### Work function and density of states near the Fermi level for a set of films that contain germanium

VASP calculations at the r2SCAN level gave the work function and density of states near the Fermi level of 8 films that contain germanium shown in the table. The geometries were taken from earlier relaxations with PBEsol.

| crystal | crystal structure | film | work function (eV) | DOS within 0.2 eV of the Fermi level (states/eV per atom) |
|---|---|---|---|---|
| YTiGe(100) | P4/nmm | 6.0 Å | 3.7 | 1.35 |
| CoNiSiGe(010) | Pmc2_1 | 5.8 Å | 4.3 | 0.40 |
| AlW2Ge3(101) | – | 12 Å, Al at the surface | 4.5 | 0.50 |
| Ge3Sn2Pb3(0001) | – | 11 Å, Ge at the surface | 4.6 | 0.48 |
| MnAlGe(100) | P4/nmm | 9.6 Å | 4.6 | 0.39 |
| WGe2(101) | – | 12 Å, Ge at the surface | 4.9 | 0.38 |
| Cu2GeSe2S(010) | Imm2 | 11.5 Å | 4.9 | 0.16 |
| CoNiSi2Ge2(11-20) | R3m | 7.8 Å | 5.0 | 0.39 |

The work function is largest for CoNiSi2Ge2(11-20) (5.0 eV) and smallest for YTiGe(100) (3.7 eV). A higher density of states near the Fermi level usually goes together with a smaller work function in this table. This does not hold for CoNiSi2Ge2(11-20) and WGe2(101): CoNiSi2Ge2(11-20) has the higher density of states near the Fermi level of the two, 0.39 states/eV per atom compared with 0.38 states/eV per atom, while its work function of 5.0 eV is larger than the 4.9 eV of WGe2(101).